Point defects in crystals that contain copper: distance to the site's neighbours and density of states near the Fermi level

The table lists the distance to the site's neighbours and density of states near the Fermi level of 13 point defects in crystals that contain copper, calculated with PBE in GPAW.

| crystal | crystal structure | defect | mean distance to neighbours (Å) | DOS within 0.4 eV of the Fermi level (states/eV per atom) |
|---|---|---|---|---|
| CuO | P4_2/mmc | 6.25% Cl, +1% biaxial strain in the (001) plane | 2.2504 | 0.60 |
| CuTe | – | 6.25% P, sheet | 2.4045 | 0.39 |
| Al3NiCu | P3m1 | 25% Co | 2.5534 | 0.24 |
| ZnBe4Cu | F-43m | 12.5% Pt | 2.5774 | 0.15 |
| CoCu | P-3m1 | 8.33% Ag | 2.6017 | 0.78 |
| Cu | fcc | Pd-doped, cell of 27 atoms | 2.6090 | 0.28 |
| Cu3Pt2Ir | P3m1 | 12.5% Ga | 2.6978 | 0.76 |
| AlCu3 | P4/mmm | Sn-doped, cell of 32 atoms | 2.6982 | 0.30 |
| ZnAl4Cu | I422 | Ag-doped, cell of 24 atoms | 2.7085 | 0.27 |
| Al5CuIr | P-6m2 | 3.33% Au | 2.8145 | 0.37 |
| CdCu2 | P6_3/mmc | 8.33% Ag | 2.9570 | 0.35 |
| Hf2Cu | I4/mmm | Ti-doped, cell of 27 atoms | 2.9916 | 0.61 |
| LaCu5 | P6/mmm | Sr-doped, cell of 36 atoms | 3.2386 | 0.58 |

ZnBe4Cu with 12.5% Pt shows the lowest density of states near the Fermi level, 0.15 states/eV per atom, and CoCu with 8.33% Ag the highest, 0.78 states/eV per atom. The table reveals no clear link between the distance to the site's neighbours and the density of states near the Fermi level.